Calculated ionisation energy and surface energy of films that contain arsenic

The following table gathers 19 films that contain arsenic, together with their ionisation energy and surface energy as calculated at the PBE level in GPAW 26.7.0.

```
crystal          crystal structure    film  ionisation energy (eV)  surface energy (J/m²)
ZnSnAs2(11-20)                P3m1   6.3 Å                    5.07                  0.470
GaAlAs2(100)                    C2  14.2 Å                    5.12                  0.643
B3AsN2(100)                   Imm2   4.3 Å                    5.71                  0.820
GaIn2As3(100)                 Imm2   6.4 Å                    4.94                  0.509
ZnSiAsP(11-20)                 R3m   5.8 Å                    4.97                  0.410
As2Te2S(010)                  C2/m   7.7 Å                    5.12                  0.133
Na3AsSe4(100)              P-42_1c  11.1 Å                    5.56                  0.207
In2AsP(001)                  P2_13  11.1 Å                    4.91                  0.392
AlGa2As3(010)                 Imm2  12.2 Å                    5.10                  0.551
In2SbAs(100)                Pmn2_1   9.1 Å                    4.74                  0.378
Co2SbAsS2(001)                P2_1   5.7 Å                    4.50                  0.724
Ga2AsP(11-20)                  R3m  11.8 Å                    5.12                  0.628
SrZn2As2(11-20)              P-3m1   8.5 Å                    3.89                  0.531
AlGa2Sb2As(100)               Imm2   4.3 Å                    4.93                  0.420
CeAg2As2(11-20)              P-3m1   4.4 Å                    4.13                  0.722
Al2GaSbAs2(100)              I-4m2   6.3 Å                    4.92                  0.619
InAs(110)              zinc blende  10.9 Å                    4.86                  0.460
Ga3SbAs2(11-20)               P3m1  10.4 Å                    4.76                  0.470
BaCd2As2(10-11)              P-3m1   3.5 Å                    3.91                  0.388
```

The surface energy and the ionisation energy do not appear to be related in any clear way for these crystals. With surface energies of 0.392 J/m² and 0.388 J/m², In2AsP(001) and BaCd2As2(10-11) are practically alike in this respect, but their ionisation energies of 4.91 eV and 3.91 eV are clearly apart.